This table holds calculated maximum shift of a host atom and defect formation energy for 10 selenium vacancies. The calculations were done in UPET 0.3.1 at the PET-MAD-S 1.6 level.

| crystal | crystal structure | defect | max. shift of a host atom (Å) | defect formation energy (eV) |
|---|---|---|---|---|
| YSe | I4/mmm | Se vacancy, −2% biaxial strain in the (001) plane, cell of 31 atoms | 0.15 | -0.4 |
| ZrSnSe2S2 | Cc | Se vacancy (next to 2 Sn and 1 Zr), cell of 23 atoms | 0.41 | 1.4 |
| Cu2HgSnSe4 | I-42m | Se vacancy, cell of 31 atoms | 1.90 | 1.8 |
| Ge2Sb2Se5 | – | Se vacancy (next to 3 Ge and 3 Sb), sheet, cell of 35 atoms | 0.38 | 1.8 |
| In2Se3 | P6_1 | Se vacancy (site 1 of 3), cell of 29 atoms | 0.76 | 1.8 |
| WSeS | – | Se vacancy, sheet, cell of 35 atoms | 0.11 | 2.4 |
| Pb3SeS2 | Immm | Se vacancy, cell of 29 atoms | 0.26 | 2.8 |
| Hf3Se2S4 | – | Se vacancy (site 2 of 2), sheet, cell of 26 atoms | 0.32 | 3.0 |
| TaMo3Se8 | – | Se vacancy (site 2 of 4), sheet, cell of 35 atoms | 0.11 | 3.0 |
| Mg2Zn2SeS3 | P3m1 | Se vacancy, cell of 31 atoms | 0.72 | 4.0 |

The highest defect formation energy in the table belongs to the Se vacancy in Mg2Zn2SeS3, at 4.0 eV. The lowest belongs to the Se vacancy in YSe, at -0.4 eV. In this table, the defect formation energy and the maximum shift of a host atom show no clear relation.

The defects are neutral, and their energies are for atoms exchanged with the pure elements.